**Band gaps for crystals of space group R3m**

Calculations with PBE+D2 in Quantum ESPRESSO gave the band gaps shown here. The table contains 8 crystals of space group R3m. Atomic positions and cells were relaxed beforehand with PBE+D3(BJ). The mean atomic mass is not a result of the calculations. It follows from the formula.

```
crystal   mean atomic mass (u)  band gap (eV)
GaInSe2                   85.6           0.33
NbSbCl                    83.4           0.00
ZrSeS                     67.4           0.00
Sb2TeSeS                  96.4           0.53
GaInS2                    62.2           0.93
NbSbI                    113.9           0.00
NbSeS                     68.0           0.00
GaInO2                    54.1           0.19
```

Knowing the band gap of a crystal here gives no clear hint about its mean atomic mass. Among the crystals, 3 contain niobium. Their mean band gap is 0.00 eV, against 0.40 eV for the rest.